## Volume per atom and density of crystals of two elements

GPAW calculations with r2SCAN+D3(BJ) provided the volume per atom and density of the 14 crystals of two elements in the table. The mean atomic mass given in the table derives from the formula alone.

| crystal | structure | mean atomic mass (u) | volume per atom (Å³) | density (g/cm³) |
|---|---|---|---|---|
| SrAu5 | P6/mmm | 178.75 | 21.3 | 13.96 |
| HgTe | wurtzite | 164.09 | 35.0 | 7.79 |
| SrTl | CsCl type | 146.00 | 32.8 | 7.40 |
| HgCl | CsCl type | 118.02 | 22.9 | 8.54 |
| NbSe2 | P6_3/mmc | 83.62 | 22.2 | 6.26 |
| TiSe3 | P2_1/m | 71.20 | 21.5 | 5.50 |
| K2Te | antifluorite | 68.60 | 44.2 | 2.58 |
| SiSe2 | Ibam | 62.01 | 27.7 | 3.72 |
| MgSe2 | CdI2 type | 60.75 | 22.1 | 4.56 |
| ZnS | rock salt | 48.72 | 15.9 | 5.08 |
| MoO3 | Ama2 | 35.99 | 15.0 | 3.98 |
| RuO4 | C2/c | 33.01 | 14.5 | 3.77 |
| CrO3 | Ama2 | 25.00 | 13.8 | 3.00 |
| Li3Mg5 | Im-3m | 17.79 | 20.3 | 1.46 |

The volume per atom is largest for K2Te, at 44.2 Å³, and smallest for CrO3, at 13.8 Å³. Crystals with a higher mean atomic mass generally have a larger volume per atom as well. Although SrAu5 has a higher mean atomic mass than K2Te (178.75 u and 68.60 u), its volume per atom of 21.3 Å³ is smaller than the 44.2 Å³ of K2Te. Averaged over the 3 crystals that contain oxygen, the volume per atom is 14.4 Å³. Over the other crystals it is 26.0 Å³.